Calculated density of states near the Fermi level, defect formation energy and maximum shift of a host atom of hafnium vacancies

The table below lists the density of states near the Fermi level, defect formation energy and maximum shift of a host atom of 10 hafnium vacancies, all calculated with PBE+D3(BJ) in the unnamed plane-wave code.

```
crystal,crystal structure,defect,DOS within 0.4 eV of the Fermi level (states/eV per atom),defect formation energy (eV),max. shift of a host atom (Å)
HfTe2,CdI2 type,"Hf vacancy, cell of 26 atoms",0.394,4.14,0.03
HfNbSnS6,P3m1,"Hf vacancy, cell of 35 atoms",0.487,8.90,0.08
HfTiTe4,P-3m1,"Hf vacancy, cell of 23 atoms",0.578,4.24,0.10
HfTaTeSe3,Pm,"Hf vacancy (next to 3 Se and 3 Te), cell of 23 atoms",0.391,3.75,0.20
Hf3SnSe8,P-3m1,"Hf vacancy, cell of 35 atoms",0.428,7.01,0.27
ZrHf2Te3Se3,P3m1,"Hf vacancy (site 2 of 2), cell of 35 atoms",0.290,4.68,0.36
ZrHfTe2S2,P3m1,"Hf vacancy, cell of 23 atoms",0.273,4.74,0.36
ZrHfTe2Se2,P3m1,"Hf vacancy, cell of 23 atoms",0.344,4.83,0.37
Hf2TeSe2S,Pm,"Hf vacancy (next to 2 S, 3 Se and 1 Te), cell of 23 atoms",0.300,5.93,0.54
Hf3Sn3Te4Se2S6,P3,"Hf vacancy, cell of 35 atoms",0.191,4.95,1.59
```

The density of states near the Fermi level and the maximum shift of a host atom pull in opposite directions for most of these crystals, a higher density of states near the Fermi level generally coming with a smaller maximum shift of a host atom. One pair that breaks the pattern is the Hf vacancy in HfTiTe4 and the Hf vacancy in HfTe2. Although the Hf vacancy in HfTiTe4 has a higher density of states near the Fermi level (0.578 states/eV per atom, compared with 0.394 states/eV per atom for the Hf vacancy in HfTe2), its maximum shift of a host atom is larger (0.10 Å, compared with 0.03 Å).

Among the 6 crystals that contain selenium, the mean density of states near the Fermi level comes to 0.324 states/eV per atom, whereas the other crystals average 0.433 states/eV per atom. For density of states near the Fermi level, the Hf vacancy in HfTiTe4 sits at the upper end of the table with 0.578 states/eV per atom and the Hf vacancy in Hf3Sn3Te4Se2S6 at the lower end with 0.191 states/eV per atom.

The defects are taken to be neutral, and the energies count atoms as exchanged with the elements in their pure form.